**Computed density, volume per atom and band gap for crystals that contain yttrium**

This memo reports the density, volume per atom and band gap of 8 crystals that contain yttrium. All values were calculated with r2SCAN using the unnamed code.

| crystal | structure | density (g/cm³) | volume per atom (Å³) | band gap (eV) |
|---|---|---|---|---|
| YAl2N3 | Cmcm | 4.722 | 10.8 | 2.26 |
| YSc2N3 | P2_1/m | 4.896 | 12.5 | 0.41 |
| Y3TiN4 | Cmmm | 5.841 | 13.2 | 0.00 |
| Ba2YCu3O7 | Pmmm | 6.439 | 13.2 | 0.00 |
| LaY2ScO6 | P3m1 | 5.584 | 13.6 | 3.99 |
| Y6Al2N | Fm-3m | 4.510 | 24.6 | 0.00 |
| LiY6Al | P-6m2 | 4.129 | 28.5 | 0.00 |
| Sr2YInTe5 | Cmc2_1 | 5.397 | 34.8 | 1.27 |

- The density ranges from 4.129 g/cm³ for LiY6Al to 6.439 g/cm³ for Ba2YCu3O7.
- Comparing volume per atom with density across the table does not reveal a consistent trend.
- Density follows directly from two quantities: the mean atomic mass and the volume per atom, the former divided by the latter. With u and Å³ as units, the factor 1.6605 gives g/cm³.
- Averaged over the 3 crystals that contain aluminium, the density is 4.454 g/cm³. For the others, the average is 5.631 g/cm³.

Not every crystal considered here is necessarily one that can be made. Calculations of this kind do not decide that, and some of the crystals exist only on paper.